Here we look at 13 crystals of space group Pm. Their Young's modulus and density were calculated with MACE-MPA-0 in MACE and are given in the table.

```
crystal,Young's modulus (GPa),density (g/cm³)
Ge2BiSb3Te8,26.47,6.68
Mg2Hg2TeSe3,37.55,5.52
Cd2GeSnAsP3,39.76,4.68
ZrSi4Sn3S2O14,96.50,4.42
ZrHfSiGeO8,142.43,6.06
TiInH2O4,153.68,4.87
CoPdSiGe,161.76,7.91
Co2NiRuGe4,163.89,8.46
PdPt2IrSi4,200.65,11.14
SiGe2SnO8,318.39,5.83
TaCo3Ir3Mo,348.99,15.87
TaW5Mo2,355.31,16.54
Fe3CoB4,392.82,7.22
```

The highest density belongs to TaW5Mo2 (16.54 g/cm³). The lowest density belongs to ZrSi4Sn3S2O14 (4.42 g/cm³). The density and the Young's modulus mostly rise together here.

Ge2BiSb3Te8 and TiInH2O4 go against this. Although Ge2BiSb3Te8 has the higher density of the two, 6.68 g/cm³ against 4.87 g/cm³, its Young's modulus is lower, 26.47 GPa against 153.68 GPa. Among the crystals that contain tin, 3 in all, the mean density is 4.98 g/cm³, while the remaining crystals average 9.03 g/cm³.